Sheets that contain selenium: work function and mean nearest-neighbour distance

In the table below, 9 sheets that contain selenium are listed together with their work function and mean nearest-neighbour distance, which were calculated with PBE using Quantum ESPRESSO.

| crystal | work function (eV) | mean nearest-neighbour distance (Å) |
|---|---|---|
| Zr2HfSn3Se12 | 5.939 | 2.709 |
| TiSnSe4 | 5.774 | 2.613 |
| ZrTi2SnSe8 | 5.516 | 2.611 |
| ZrTiSe4 | 5.313 | 2.606 |
| Hf2TaNbSe8 | 4.905 | 2.631 |
| ZrSnSe4 | 5.939 | 2.715 |
| HfSnSe4 | 5.939 | 2.707 |
| VWSe2S2 | 5.495 | 2.425 |
| NbWSe4 | 5.486 | 2.583 |

For most entries, a larger work function is accompanied by a larger mean nearest-neighbour distance. An exception is found in VWSe2S2 and Hf2TaNbSe8: VWSe2S2 has the larger work function of the two (5.495 eV against 4.905 eV), yet its mean nearest-neighbour distance is smaller than that of Hf2TaNbSe8 (2.425 Å against 2.631 Å). Averaged over the 5 crystals that contain tin, the work function is 5.821 eV, and averaged over the others, 5.300 eV.